This table lists the density, formation energy and mean nearest-neighbour distance of 10 crystals that contain nitrogen, as calculated with LDA in the unnamed code. The column for mean atomic mass is derived from the formula alone.

```
crystal          density (g/cm³)  formation energy (eV/atom)  mean nearest-neighbour distance (Å)  mean atomic mass (u)
In3B5N8 (P3m1)              4.81                      -0.025                                 1.79                  31.9
AlBAsN (P-6m2)              3.55                      -0.290                                 1.86                  31.7
GaN (P4_2/mnm)              6.01                      -0.708                                 1.90                  41.9
Nb6C5N (C2/m)               8.11                      -0.765                                 2.18                  52.6
Ta3W2N5 (Amm2)             15.96                      -1.129                                 2.18                  98.1
Hf3W3Mo2N8 (Pm)            13.98                      -1.190                                 2.17                  86.9
Zr3Hf3C2N2 (Pm)            10.17                      -1.285                                 2.23                  86.1
Zr2CN (P4/mmm)              7.19                      -1.587                                 2.29                  52.1
Y2ScAlN4 (R-3m)             5.41                      -1.843                                 2.24                  38.2
YSc2N3 (P-3m1)              5.15                      -2.163                                 2.27                  36.8
```

Of all entries, Zr2CN has the largest mean nearest-neighbour distance, at 2.29 Å, and In3B5N8 the smallest, at 1.79 Å. Where the mean nearest-neighbour distance is larger, the formation energy tends to be lower. Not every pair follows this. For Nb6C5N, the mean nearest-neighbour distance is larger than for Hf3W3Mo2N8 (2.18 Å against 2.17 Å), but the formation energy is higher (-0.765 eV/atom against -1.190 eV/atom).

With LDA, volumes tend to come out slightly too small, so the densities are slightly too high.